# Density of states near the Fermi level and substitution energy of point defects in crystals that contain zirconium

We calculated density of states near the Fermi level and substitution energy for 8 point defects in crystals that contain zirconium. All values come from PBE+D3(BJ) calculations carried out in VASP.

| crystal | crystal structure | defect | DOS within 0.4 eV of the Fermi level (states/eV per atom) | substitution energy (eV) |
|---|---|---|---|---|
| ZrCl3 | P6_3/mcm | W-doped, cell of 24 atoms | 0.383 | 4.89 |
| ZrNbMo2S8 | P3m1 | In-doped, cell of 36 atoms | 0.406 | 3.94 |
| ZrW3S8 | P-6m2 | Bi-doped, cell of 36 atoms | 0.268 | 2.88 |
| Zr2Pt3Se8S2 | P-3m1 | P-doped, cell of 45 atoms | 0.194 | 1.84 |
| ZrHf2Te3Se3 | P3m1 | Ta-doped, cell of 36 atoms | 0.279 | 1.80 |
| ZrNbTeS3 | P3m1 | Al-doped, cell of 24 atoms | 0.481 | 1.02 |
| ZrTiTe2Se2 | Pm | Cl-doped, cell of 24 atoms | 0.416 | -0.57 |
| ZrPdWS6 | Cm | Cl-doped, cell of 27 atoms | 0.201 | -0.64 |

No clear connection between density of states near the Fermi level and substitution energy can be seen among these crystals. Only neutral defects are considered, and their energies are defined for exchange of atoms with the pure elements.